**Table: volume per atom and density of crystals of space group I4/mmm that contain fluorine**

This entry records the volume per atom and density of 8 crystals of space group I4/mmm that contain fluorine. The values came from PBE calculations run in VASP. Mean atomic masses were taken from the formulas, not from the calculations.

```json
[
  {"crystal": "Zr2F", "mean atomic mass (u)": 67.15, "volume per atom (Å³)": 21.61, "density (g/cm³)": 5.159},
  {"crystal": "Zr3F2", "mean atomic mass (u)": 62.33, "volume per atom (Å³)": 17.81, "density (g/cm³)": 5.813},
  {"crystal": "TeS2F2", "mean atomic mass (u)": 45.94, "volume per atom (Å³)": 16.56, "density (g/cm³)": 4.607},
  {"crystal": "SnF4", "mean atomic mass (u)": 38.94, "volume per atom (Å³)": 14.25, "density (g/cm³)": 4.538},
  {"crystal": "Al2SiF2", "mean atomic mass (u)": 24.01, "volume per atom (Å³)": 16.74, "density (g/cm³)": 2.382},
  {"crystal": "Si2NF2", "mean atomic mass (u)": 21.63, "volume per atom (Å³)": 12.55, "density (g/cm³)": 2.863},
  {"crystal": "NaF", "mean atomic mass (u)": 20.99, "volume per atom (Å³)": 12.85, "density (g/cm³)": 2.713},
  {"crystal": "Li3F2", "mean atomic mass (u)": 11.76, "volume per atom (Å³)": 10.95, "density (g/cm³)": 1.784}
]
```

Crystals with a higher mean atomic mass mostly had a larger volume per atom as well. One case ran the other way: TeS2F2, with the higher mean atomic mass (45.94 u against 24.01 u for Al2SiF2), had a volume per atom of 16.56 Å³, smaller than the 16.74 Å³ of Al2SiF2. At the top of the range for volume per atom stood Zr2F with 21.61 Å³, and at the bottom stood Li3F2 with 10.95 Å³. Volumes from PBE tend to be slightly larger than measured ones. The densities were therefore expected to be slightly low.